# Calculated maximum atomic spin moment and maximum gap near the Fermi level of point defects in crystals that contain germanium

For 8 point defects in crystals that contain germanium, we calculated the maximum atomic spin moment and maximum gap near the Fermi level with HSE06, using VASP 6.6.1, and the results are collected in the table below. The crystal structures used here had been relaxed beforehand with a different method, r2SCAN.

| crystal | crystal structure | defect | max. spin moment of an atom (μB) | max. gap near the Fermi level (eV) |
|---|---|---|---|---|
| CdGeP2 | I-42d | Sn-doped, cell of 32 atoms | 0.29 | 1.6 |
| In2Ge2O7 | Fd-3m | Ga-doped, cell of 44 atoms | 0.10 | 2.6 |
| GeNi2O4 | spinel | Br-doped, cell of 28 atoms | 1.71 | 0.8 |
| GeO2 | rutile | Nb-doped, cell of 24 atoms | 0.77 | 2.1 |
| SiGe3Sn2N8 | R3m | Ge vacancy, cell of 27 atoms | 0.55 | 0.2 |
| Si5GeN8 | Pm | 20% Ga | 0.45 | 4.1 |
| La2MgGeO6 | R-3 | In-doped, cell of 40 atoms | 0.08 | 5.7 |
| SiGe2Sn3N8 | Imm2 | N interstitial, cell of 29 atoms | 0.45 | 0.9 |

Among these crystals, Br-doped GeNi2O4 has the largest maximum atomic spin moment at 1.71 μB, while In-doped La2MgGeO6 has the smallest at 0.08 μB. Crystals with a larger maximum atomic spin moment tend to have a smaller maximum gap near the Fermi level. The trend does not hold for Nb-doped GeO2 and the N interstitial in SiGe2Sn3N8. Although the maximum atomic spin moment of Nb-doped GeO2, 0.77 μB, is larger than that of the N interstitial in SiGe2Sn3N8, 0.45 μB, its maximum gap near the Fermi level is larger, at 2.1 eV against 0.9 eV.